**Crystals of space group Pmma: heat capacity at 300 K, density and minimum optical phonon frequency**

The table below gives the heat capacity at 300 K, density and minimum optical phonon frequency of 8 crystals of space group Pmma, calculated with PBEsol in VASP.

```
crystal  isobaric heat capacity at 300 K (J/(K·mol of atoms))  density (g/cm³)  min. optical phonon at Γ (cm⁻¹)
TaPt                                                    25.00             19.6                            68.17
PtRe                                                    24.91             21.7                            78.67
PtW                                                     24.66             20.9                            90.62
NbPt                                                    24.71             15.1                            90.93
VPt                                                     24.37             14.8                            94.56
SiGe                                                    21.61              3.9                            96.26
PtMo                                                    24.35             16.2                            97.39
IrW                                                     24.50             21.2                           101.21
```

On the whole, the heat capacity at 300 K and the minimum optical phonon frequency move in opposite directions: a higher heat capacity at 300 K mostly goes with a lower minimum optical phonon frequency. The trend does not hold for IrW and SiGe. Although IrW has a higher heat capacity at 300 K (24.50 J/(K·mol of atoms) versus 21.61 J/(K·mol of atoms)), its minimum optical phonon frequency is higher, at 101.21 cm⁻¹ compared with 96.26 cm⁻¹. Replacing one element by the next in its group lowers the minimum optical phonon frequency every time in this series: VPt 94.56 cm⁻¹, NbPt 90.93 cm⁻¹, TaPt 68.17 cm⁻¹. Of all entries, TaPt shows the lowest minimum optical phonon frequency, 68.17 cm⁻¹, while IrW shows the highest, 101.21 cm⁻¹.